# Crystals of space group R32, with calculated formation energy, mean nearest-neighbour distance and density

For 17 crystals of space group R32, the formation energy, mean nearest-neighbour distance and density were calculated with PBEsol, using SIESTA 5.4.2. The results are given in the following table. Mean atomic masses follow from the formulas alone and are not part of the computed results.

```json
[
  {"crystal": "Au5As", "mean atomic mass (u)": 177, "formation energy (eV/atom)": 0.09, "mean nearest-neighbour distance (Å)": 2.90, "density (g/cm³)": 16.7},
  {"crystal": "Cu5As", "mean atomic mass (u)": 65, "formation energy (eV/atom)": 0.05, "mean nearest-neighbour distance (Å)": 2.56, "density (g/cm³)": 8.9},
  {"crystal": "Ag5As", "mean atomic mass (u)": 102, "formation energy (eV/atom)": 0.05, "mean nearest-neighbour distance (Å)": 2.87, "density (g/cm³)": 9.9},
  {"crystal": "Ag5Sb", "mean atomic mass (u)": 110, "formation energy (eV/atom)": 0.03, "mean nearest-neighbour distance (Å)": 2.92, "density (g/cm³)": 10.0},
  {"crystal": "Au5Sn", "mean atomic mass (u)": 184, "formation energy (eV/atom)": -0.07, "mean nearest-neighbour distance (Å)": 2.91, "density (g/cm³)": 16.9},
  {"crystal": "InAu5", "mean atomic mass (u)": 183, "formation energy (eV/atom)": -0.10, "mean nearest-neighbour distance (Å)": 2.90, "density (g/cm³)": 17.1},
  {"crystal": "InPd5", "mean atomic mass (u)": 108, "formation energy (eV/atom)": -0.29, "mean nearest-neighbour distance (Å)": 2.76, "density (g/cm³)": 11.7},
  {"crystal": "Co3Au3O8", "mean atomic mass (u)": 64, "formation energy (eV/atom)": -0.41, "mean nearest-neighbour distance (Å)": 1.89, "density (g/cm³)": 9.2},
  {"crystal": "GaCu3O3", "mean atomic mass (u)": 44, "formation energy (eV/atom)": -0.56, "mean nearest-neighbour distance (Å)": 1.87, "density (g/cm³)": 6.5},
  {"crystal": "LaRu2BiO6", "mean atomic mass (u)": 65, "formation energy (eV/atom)": -1.68, "mean nearest-neighbour distance (Å)": 2.10, "density (g/cm³)": 8.8},
  {"crystal": "LaFe2BiO6", "mean atomic mass (u)": 56, "formation energy (eV/atom)": -1.96, "mean nearest-neighbour distance (Å)": 2.04, "density (g/cm³)": 8.2},
  {"crystal": "Ga3InB4O12", "mean atomic mass (u)": 28, "formation energy (eV/atom)": -2.15, "mean nearest-neighbour distance (Å)": 1.51, "density (g/cm³)": 4.9},
  {"crystal": "ScBiO3", "mean atomic mass (u)": 60, "formation energy (eV/atom)": -2.49, "mean nearest-neighbour distance (Å)": 2.17, "density (g/cm³)": 7.2},
  {"crystal": "LaV2BiO6", "mean atomic mass (u)": 55, "formation energy (eV/atom)": -2.50, "mean nearest-neighbour distance (Å)": 2.06, "density (g/cm³)": 7.7},
  {"crystal": "AlGaO3", "mean atomic mass (u)": 29, "formation energy (eV/atom)": -2.51, "mean nearest-neighbour distance (Å)": 1.90, "density (g/cm³)": 5.2},
  {"crystal": "SrAl2SnO6", "mean atomic mass (u)": 36, "formation energy (eV/atom)": -2.61, "mean nearest-neighbour distance (Å)": 1.97, "density (g/cm³)": 5.6},
  {"crystal": "SrZrAl2O6", "mean atomic mass (u)": 33, "formation energy (eV/atom)": -3.17, "mean nearest-neighbour distance (Å)": 1.96, "density (g/cm³)": 5.3}
]
```

The mean nearest-neighbour distance ranges from 1.51 Å for Ga3InB4O12 to 2.92 Å for Ag5Sb. In general, the mean nearest-neighbour distance is larger where the mean atomic mass is higher. Compared with LaV2BiO6, Co3Au3O8 has a higher mean atomic mass, 64 u against 55 u. Its mean nearest-neighbour distance, however, is smaller: 1.89 Å against 2.06 Å. With a mean atomic mass of 65 u, Cu5As is close to Co3Au3O8 (64 u). The mean nearest-neighbour distance of the two is nonetheless quite different, 2.56 Å for Cu5As and 1.89 Å for Co3Au3O8. The series Cu5As 2.56 Å, Ag5As 2.87 Å, Au5As 2.90 Å replaces one element by the next heavier member of its group each time. The mean nearest-neighbour distance increases at every step.